The maximum atomic spin moment and lattice parameter a of crystals of space group Pn-3m

The following table contains the maximum atomic spin moment and lattice parameter a of 9 crystals of space group Pn-3m. None of the values are measured. They were obtained from calculations with PBE in VASP 6.6.1.

| crystal | max. spin moment of an atom (μB) | a (Å) |
|---|---|---|
| Ni2Hg3Sb3 | 0.00 | 7.013 |
| Li3Ni2Ge3 | 0.00 | 5.907 |
| V2Ga2FeRu3 | 0.00 | 5.961 |
| MnGa2Ni3W2 | 0.93 | 5.917 |
| V2CrGa2Co3 | 1.33 | 5.783 |
| V2Ga2FeNi3 | 1.53 | 5.795 |
| Mn3Ag2Ge3 | 3.46 | 6.353 |
| Li2MnCd2Si3 | 3.83 | 6.518 |
| Li2MnAg2Ge3 | 3.98 | 6.457 |

The maximum atomic spin moment does not follow the lattice parameter a in any evident way here. Grouping the table shows a difference in maximum atomic spin moment: a mean of 3.05 μB for the 4 crystals that contain manganese, and 0.57 μB for the rest.